**Volume per atom and lattice parameter c calculated for crystals of space group P4/n**

In this example, 16 crystals of space group P4/n are compared. Their volume per atom and lattice parameter c were calculated with PBE, using VASP 6.6.1.

```
crystal      volume per atom (Å³)  c (Å)
Mn5NiSb5As4                  18.0   7.68
Sc5NiSb9                     23.7   8.97
Zr5MnSb9                     23.7   8.71
SrCaZrTiO6                   12.8   8.12
Tm5NiBi9                     28.7   8.99
WMoO6                        14.2   8.15
HfV4Bi9                      25.1   8.62
BaSrHfSnO6                   14.3   8.34
Zr5CrSb9                     23.8   8.70
Sc5FeSb9                     23.9   8.93
Zr5CoSb9                     23.2   8.78
ZrHf4FeAs9                   18.6   8.15
Hf5CrSb9                     23.5   8.60
Nd5CoBi9                     31.2   8.96
Mn5CoSb9                     20.7   7.99
ZrHf4CoBi9                   25.6   8.89
```

In general, the lattice parameter c tends to be larger where the volume per atom is larger. This is a tendency, not a strict rule. An exception to this tendency is formed by HfV4Bi9 and Sc5NiSb9. The volume per atom of HfV4Bi9 is larger (25.1 Å³ against 23.7 Å³), yet its lattice parameter c (8.62 Å) is smaller than that of Sc5NiSb9 (8.97 Å).

Whether all of these crystals can be made is not shown by calculations of this kind, and some of them exist only on paper.